### Films with (11-20) faces: ionisation energy, band gap and electron affinity

Calculations with HSEsol in VASP supply the ionisation energy, band gap and electron affinity of the 11 films with (11-20) faces shown below. Before these calculations, the structures were relaxed with a different method, PBEsol.

| crystal | crystal structure | film | ionisation energy (eV) | band gap (eV) | electron affinity (eV) |
|---|---|---|---|---|---|
| Zn2SeS(11-20) | R3m | 7.8 Å | 6.6 | 3.3 | 3.31 |
| CdPbTeSe(11-20) | R3m | 6.4 Å | 5.4 | 2.2 | 3.18 |
| Ge(11-20) | P6_3/mmc | 8.0 Å, H-capped | 5.1 | 2.0 | 3.06 |
| TiSiC2(11-20) | P3m1 | 9.7 Å | 4.7 | 1.7 | 2.96 |
| Hg2SeS(11-20) | P3m1 | 8.5 Å | 6.2 | 1.6 | 4.57 |
| Mg3P2(11-20) | P-3m1 | 10.3 Å | 4.8 | 1.5 | 3.32 |
| AlGaInAs3(11-20) | P3m1 | 10.3 Å | 5.5 | 1.4 | 4.16 |
| Al2InAsP2(11-20) | P3m1 | 6.0 Å | 5.9 | 1.1 | 4.84 |
| In3As2P(11-20) | P3m1 | 6.4 Å | 5.4 | 1.0 | 4.49 |
| LiCrPBr(11-20) | P3m1 | 7.0 Å | 5.3 | 0.9 | 4.39 |
| BaAgBi(11-20) | P6_3/mmc | 9.8 Å | 3.8 | 0.8 | 3.05 |

In general, a higher ionisation energy is accompanied by a larger electron affinity, though the relation is not strict. An exception is found in Zn2SeS(11-20) and In3As2P(11-20). The ionisation energy of Zn2SeS(11-20) is higher (6.6 eV against 5.4 eV), but its electron affinity, at 3.31 eV, is smaller than that of In3As2P(11-20), at 4.49 eV.

CdPbTeSe(11-20) and Mg3P2(11-20) also run counter to the general trend: with 5.4 eV against 4.8 eV, CdPbTeSe(11-20) has the higher ionisation energy, while its electron affinity (3.18 eV) is smaller than that of Mg3P2(11-20) (3.32 eV). The electron affinity of CdPbTeSe(11-20) is 3.18 eV, that of AlGaInAs3(11-20) is 4.16 eV, even though the two crystals hardly differ in ionisation energy (5.4 eV and 5.5 eV).